The table lists the minimum direct gaps of 10 crystals that contain calcium, calculated with PW91 in GPAW. A separate method, r2SCAN, was used to relax the structures first. The mean atomic mass needs no calculation of the crystal. The formula gives it.

| crystal | structure | minimum direct gap (eV) | mean atomic mass (u) |
|---|---|---|---|
| CaMg2CdO4 | Cm | 2.01 | 33 |
| SrCaOsH6 | F-43m | 2.59 | 36 |
| CaCl2 | rutile | 5.27 | 37 |
| CaCl2 | fluorite | 4.86 | 37 |
| CaMg2CdS4 | Cm | 2.57 | 41 |
| BaCaHf2O6 | I4mm | 3.69 | 63 |
| CaMg2CdSe4 | Cm | 1.97 | 65 |
| CaBr2 | rutile | 4.35 | 67 |
| CaMg2CdTe4 | Cm | 1.78 | 89 |
| CaI2 | rutile | 3.30 | 98 |

Of these, CaCl2 (rutile) has the largest minimum direct gap (5.27 eV) and CaMg2CdTe4 the smallest minimum direct gap (1.78 eV). Across this table, mean atomic mass and minimum direct gap vary without a clear connection. For the 4 crystals that contain cadmium, the mean minimum direct gap is 2.08 eV. For the rest it is 4.01 eV. Across CaMg2CdO4 2.01 eV, CaMg2CdS4 2.57 eV, CaMg2CdSe4 1.97 eV, CaMg2CdTe4 1.78 eV, where one element moves down its group, the minimum direct gap shows no steady trend.